These 12 films with (11-20) faces are listed with their minimum direct gap, electron affinity and ionisation energy, which we calculated with r2SCAN+D4 in the unnamed plane-wave code. Structure relaxation was done first, with r2SCAN, and the values here build on those structures.

| crystal | crystal structure | film | minimum direct gap (eV) | electron affinity (eV) | ionisation energy (eV) |
|---|---|---|---|---|---|
| CaSb2O6(11-20) | P-31m | 8.0 Å | 2.363 | 5.1 | 7.45 |
| Be4CdSe2S3(11-20) | R3m | 5.4 Å | 2.895 | 3.5 | 6.38 |
| MgZnSe2(11-20) | P3m1 | 6.2 Å | 3.054 | 3.2 | 6.21 |
| ZnSe(11-20) | wurtzite | 6.1 Å | 2.807 | 3.4 | 6.18 |
| Zn2BeSe2S(11-20) | P3m1 | 9.5 Å | 2.893 | 3.2 | 6.03 |
| ZnHgTeSe(11-20) | P3m1 | 8.5 Å | 1.524 | 4.0 | 5.48 |
| Al2In2P3N(11-20) | P3m1 | 9.6 Å | 1.124 | 4.3 | 5.45 |
| HgZnTe2(11-20) | R3m | 4.4 Å | 2.012 | 3.5 | 5.45 |
| Cd3SeS2(11-20) | P-3m1 | 7.7 Å | 0.615 | 4.7 | 5.35 |
| GaInAs2(11-20) | R3m | 8.3 Å | 1.366 | 3.8 | 5.19 |
| MgS2(11-20) | R-3m | 10.0 Å | 1.581 | 3.8 | 5.19 |
| GaInBiAs(11-20) | R3m | 11.0 Å | 0.572 | 4.0 | 4.58 |

Sort by ionisation energy and the minimum direct gap mostly climbs along, though a few crystals step out of line. Al2In2P3N(11-20) breaks this: its ionisation energy is higher than that of MgS2(11-20), 5.45 eV against 5.19 eV, yet its minimum direct gap is smaller, 1.124 eV against 1.581 eV. The 3 crystals that contain indium have a mean minimum direct gap of 1.021 eV. For the others it is 2.194 eV. With ionisation energy values of 5.45 eV and 5.35 eV, HgZnTe2(11-20) and Cd3SeS2(11-20) are close. Their minimum direct gaps, 2.012 eV and 0.615 eV, are far apart.